Maximum zone-centre phonon frequency without LO shift and shear modulus for crystals that contain scandium

This table collects calculated maximum zone-centre phonon frequency without LO shift and shear modulus for 8 crystals that contain scandium, obtained with r2SCAN as implemented in the unnamed plane-wave code.

```
crystal    structure  max. phonon at Γ, no LO shift (cm⁻¹)  shear modulus (GPa)
Sc3GaAs4        P3m1                                 277.4                   14
NaScZn4P4       P2/m                                 343.2                   51
Y2Sc2Si3       P-6m2                                 357.8                   26
ScInN2        P4/mmm                                 527.6                  127
Sc3NbN4        Pm-3m                                 544.0                  185
Y2Sc5GaN8     P4/mmm                                 654.7                  140
Sc2AlBiO6         R3                                 661.0                   70
Sc3GaN4       P4/mmm                                 707.3                  155
```

Crystals with a higher maximum zone-centre phonon frequency without LO shift mostly have a higher shear modulus as well. Compared with Sc3NbN4, Sc2AlBiO6 has the higher maximum zone-centre phonon frequency without LO shift (661.0 cm⁻¹ against 544.0 cm⁻¹), but its shear modulus, 70 GPa, is lower than the 185 GPa of Sc3NbN4. Of all entries, Sc3GaN4 has the highest maximum zone-centre phonon frequency without LO shift (707.3 cm⁻¹) and Sc3GaAs4 the lowest (277.4 cm⁻¹).